The table lists the volume per atom, formation energy and effective hole mass of 6 crystals of space group P4/mmm, calculated with LAK in VASP.

| crystal | volume per atom (Å³) | formation energy (eV/atom) | hole mass (mₑ) |
|---|---|---|---|
| Sr2CaSbN | 26.980 | -1.0453 | 0.2 |
| CsRbSn2Br6 | 40.808 | -1.4452 | 0.1 |
| CsRbPb2Br6 | 42.660 | -1.6228 | 0.2 |
| YScN2 | 13.470 | -1.9142 | 0.4 |
| BaHf2SnO6 | 14.490 | -3.2263 | 0.6 |
| Ba2TaAlO6 | 13.180 | -3.2816 | 1.5 |

There is a broad tendency for the volume per atom to fall as the effective hole mass rises, with some exceptions. The tendency does not hold for CsRbPb2Br6 and CsRbSn2Br6. Although CsRbPb2Br6 has a larger effective hole mass (0.2 mₑ, against 0.1 mₑ for CsRbSn2Br6), its volume per atom of 42.660 Å³ is larger than the 40.808 Å³ of CsRbSn2Br6. The volume per atom is largest for CsRbPb2Br6, at 42.660 Å³, and smallest for Ba2TaAlO6, at 13.180 Å³.